Crystals of the CsCl type: lattice parameter a and density

Calculations with PBEsol in VASP 6.6.1 supplied the lattice parameter a and density for the 11 crystals of the CsCl type listed here.

```
crystal  a (Å)  density (g/cm³)
ClO      2.864             3.63
CaO      2.893             3.85
NaI      3.992             3.91
TiB      2.760             4.63
BAs      2.903             5.82
GaAs     3.309             6.63
ZrCu     3.228             7.64
SnO      3.081             7.64
YHg      3.666             9.76
MnRh     2.990             9.81
PtC      2.772            16.14
```

The density does not appear to follow the lattice parameter a in any recognisable way here. Among these crystals, NaI has the largest lattice parameter a, at 3.992 Å, and TiB the smallest, at 2.760 Å. A close match in lattice parameter a does not guarantee a close match in density. TiB and PtC lie at 2.760 Å and 2.772 Å in the one, yet at 4.63 g/cm³ and 16.14 g/cm³ in the other.